Using VASP with PBEsol, we calculated the effective hole masses of 11 crystals of space group R3. Here are the numbers. The geometries come from an earlier relaxation with PBE. We list the mean atomic mass for reference. It is taken from the formula rather than computed.

| crystal | mean atomic mass (u) | hole mass (mₑ) |
|---|---|---|
| Ti2CdGeO6 | 38 | 3.18 |
| Sc2AlBiO6 | 42 | 8.02 |
| InB2P3 | 38 | 0.34 |
| ZnCdSn2O6 | 51 | 2.51 |
| Li2TiWO6 | 34 | 1.89 |
| BaAl2SnO6 | 41 | 1.34 |
| In3BiO6 | 65 | 2.47 |
| Li2WSnO6 | 41 | 2.32 |
| Li2TaNbO6 | 38 | 2.01 |
| Ga7Sb3AsP3 | 73 | 0.07 |
| ScGaIn2O6 | 44 | 2.04 |

The effective hole mass is largest for Sc2AlBiO6 (8.02 mₑ) and smallest for Ga7Sb3AsP3 (0.07 mₑ). The effective hole mass does not follow the mean atomic mass in any obvious way here.